Computed minimum direct gap and effective electron mass for crystals that contain carbon

What follows are the calculated minimum direct gap and effective electron mass of 11 crystals that contain carbon. The method was PBE, and the program was SIESTA 5.4.2. A separate method, PBEsol, was used to relax the structures first. Unlike the other columns, the mean atomic mass is not a calculated value. It is read off the formula.

| crystal | structure | minimum direct gap (eV) | mean atomic mass (u) | electron mass (mₑ) |
|---|---|---|---|---|
| ZnCdC4S4N4 | I-4 | 3.88 | 29 | 5.0 |
| VInC2 | P6_3mc | 1.34 | 47 | 0.8 |
| Si7SnC8 | P3m1 | 2.51 | 26 | 0.4 |
| ZrSi7C8 | P3m1 | 1.01 | 24 | 1.0 |
| ZrSiC2 | R3m | 1.00 | 36 | 0.5 |
| Si7GeC8 | P3m1 | 3.35 | 23 | 0.4 |
| TiSi4C5 | P3m1 | 1.55 | 22 | 1.2 |
| TiSiC2 | P3m1 | 1.22 | 25 | 0.9 |
| SiCO4 | C222_1 | 6.49 | 17 | 0.6 |
| HfSi6C7 | R3m | 1.24 | 31 | 1.0 |
| HfSi4C5 | P3m1 | 1.35 | 35 | 1.0 |

For this set of crystals, the minimum direct gap does not track the effective electron mass.